Using rVV10 in the unnamed plane-wave code, we calculated the effective electron mass, mean nearest-neighbour distance, layer spacing and minimum direct gap of 8 sheets that contain indium, which the table below summarizes.

```json
[
  {"crystal": "ScInTe3", "form": "2 layers", "electron mass (mₑ)": 0.3, "mean nearest-neighbour distance (Å)": 2.86, "layer spacing (Å)": 10.8863, "minimum direct gap (eV)": 0.555},
  {"crystal": "HfIn2Se3", "form": "2 layers", "electron mass (mₑ)": 0.5, "mean nearest-neighbour distance (Å)": 2.80, "layer spacing (Å)": 10.6826, "minimum direct gap (eV)": 0.396},
  {"crystal": "InGeTe3", "form": "2 layers", "electron mass (mₑ)": 0.1, "mean nearest-neighbour distance (Å)": 2.69, "layer spacing (Å)": 7.1654, "minimum direct gap (eV)": 0.475},
  {"crystal": "InSbS", "form": "4 layers", "electron mass (mₑ)": 0.2, "mean nearest-neighbour distance (Å)": 2.68, "layer spacing (Å)": 5.5544, "minimum direct gap (eV)": 1.062},
  {"crystal": "In2SeS", "form": "3 layers", "electron mass (mₑ)": 0.2, "mean nearest-neighbour distance (Å)": 2.63, "layer spacing (Å)": 8.2795, "minimum direct gap (eV)": 0.660},
  {"crystal": "InS", "form": "4 layers", "electron mass (mₑ)": 0.2, "mean nearest-neighbour distance (Å)": 2.57, "layer spacing (Å)": 8.1016, "minimum direct gap (eV)": 0.685},
  {"crystal": "GaInS2", "form": "2 layers", "electron mass (mₑ)": 0.2, "mean nearest-neighbour distance (Å)": 2.47, "layer spacing (Å)": 8.0083, "minimum direct gap (eV)": 1.183},
  {"crystal": "In2SiS3", "form": "2 layers", "electron mass (mₑ)": 0.9, "mean nearest-neighbour distance (Å)": 2.40, "layer spacing (Å)": 5.9088, "minimum direct gap (eV)": 1.947}
]
```

Values of the minimum direct gap lie between 0.396 eV, for HfIn2Se3, and 1.947 eV, for In2SiS3. The minimum direct gap mostly decreases as the mean nearest-neighbour distance increases. The trend does not hold for ScInTe3 and HfIn2Se3. Although the mean nearest-neighbour distance of ScInTe3 is larger (2.86 Å compared with 2.80 Å), its minimum direct gap is larger, at 0.555 eV against 0.396 eV.